## Computed distance to the site's neighbours and change in volume per atom for indium-doped crystals

For 9 indium-doped crystals, the table reports the distance to the site's neighbours and change in volume per atom as calculated with r2SCAN+D3(BJ)-ATM in the unnamed code.

| crystal | crystal structure | defect | mean distance to neighbours (Å) | change in volume (%) |
|---|---|---|---|---|
| GeO2 | Pbcn | In-doped, cell of 24 atoms | 2.095 | 5.15 |
| La2MgGeO6 | R-3 | In-doped, cell of 40 atoms | 2.092 | 3.28 |
| MgCu2SiS4 | Pmn2_1 | In-doped, cell of 32 atoms | 2.435 | 2.84 |
| TaSiC2 | P3m1 | In-doped, cell of 32 atoms | 2.172 | 2.77 |
| Si5GeC4 | I-4 | In-doped, cell of 40 atoms | 2.208 | 2.37 |
| SiC | zinc blende | In-doped, cell of 54 atoms | 2.118 | 1.89 |
| ZrO2 | P2_1/c | In-doped, cell of 48 atoms | 2.220 | 0.64 |
| AuIrMo6 | Pm-3 | In-doped, cell of 32 atoms | 2.823 | 0.36 |
| HfS2 | CdI2 type | In-doped, cell of 27 atoms | 2.621 | -0.92 |

The table places In-doped GeO2 at the top in change in volume per atom with 5.15 % and In-doped HfS2 at the bottom with -0.92 %. As a rule, the change in volume per atom is smaller where the distance to the site's neighbours is larger, with some exceptions. In-doped MgCu2SiS4 runs against this trend. Its distance to the site's neighbours is larger than that of In-doped SiC (2.435 Å against 2.118 Å), yet its change in volume per atom is larger (2.84 % against 1.89 %). Compare In-doped GeO2 and In-doped SiC. Their distances to the site's neighbours almost agree, 2.095 Å against 2.118 Å, but their changes in volume per atom differ clearly, 5.15 % against 1.89 %.